### Computed values for crystals of space group P6_3/mmc: formation energy, volume per atom and density

Below are the formation energy, volume per atom and density of 13 crystals of space group P6_3/mmc. All values come from calculations with LDA in SIESTA.

| crystal | formation energy (eV/atom) | volume per atom (Å³) | density (g/cm³) |
|---|---|---|---|
| WMoN2 | -0.9242 | 9.8 | 13.1 |
| GeC | 0.9654 | 15.5 | 4.5 |
| LiAuGe | -0.4025 | 15.9 | 9.6 |
| Ni2SbTe2 | -0.1839 | 20.0 | 8.2 |
| Mg3Zn | -0.0300 | 18.4 | 3.1 |
| Ti3Sn | -0.3599 | 16.9 | 6.4 |
| LiTaO2 | -2.8494 | 9.1 | 10.0 |
| MgO | -3.0421 | 10.9 | 3.1 |
| KTaO2 | -2.6084 | 12.0 | 8.7 |
| Ti2InN | -1.4788 | 13.7 | 6.8 |
| LiS | -1.1202 | 15.4 | 2.1 |
| NaTaO2 | -2.6861 | 10.4 | 9.4 |
| CdSe | -0.4536 | 26.3 | 6.0 |

Of the crystals in the table, CdSe has the largest volume per atom (26.3 Å³) and LiTaO2 has the smallest volume per atom (9.1 Å³). On the whole, the volume per atom and the formation energy rise together: where the volume per atom is larger, the formation energy is mostly higher too. The trend does not hold for CdSe and GeC. Although CdSe has the larger volume per atom, 26.3 Å³ compared with 15.5 Å³, its formation energy of -0.4536 eV/atom is lower than that of GeC, 0.9654 eV/atom. The tendency is broken once more by KTaO2 and WMoN2. For KTaO2 we find a volume per atom of 12.0 Å³, and for WMoN2 one of 9.8 Å³, so KTaO2 has the larger volume per atom. Its formation energy, however, is -2.6084 eV/atom and therefore lower than the -0.9242 eV/atom found for WMoN2.